The table lists electron affinity and band gap for 7 films that contain magnesium, calculated with HSE06 in the unnamed code. The crystal structures had been relaxed with r2SCAN before these calculations.

| crystal | crystal structure | film | electron affinity (eV) | band gap (eV) |
|---|---|---|---|---|
| Li2MgZrO4(100) | I-4m2 | 4.2 Å | 1.2 | 5.08 |
| MgZn2Cd2Te5(11-20) | R3m | 8.9 Å | 3.3 | 2.55 |
| MgZn2N2(11-20) | P-3m1 | 9.9 Å | 3.4 | 1.47 |
| Mg2Ge(110) | antifluorite | 9.0 Å | 3.3 | 0.77 |
| MgMoN2(11-20) | P6_3/mmc | 7.2 Å | 3.1 | 0.77 |
| Mg4NiO5(100) | C2/m | 17.1 Å | 3.6 | 0.47 |
| MgGa2SiN4(100) | I-42m | 4.5 Å | 5.9 | 0.30 |

As the electron affinity rises, the band gap mostly falls. The trend does not hold for MgZn2Cd2Te5(11-20) and MgMoN2(11-20). MgZn2Cd2Te5(11-20) has the larger electron affinity, 3.3 eV against 3.1 eV, but its band gap is larger, 2.55 eV against 0.77 eV.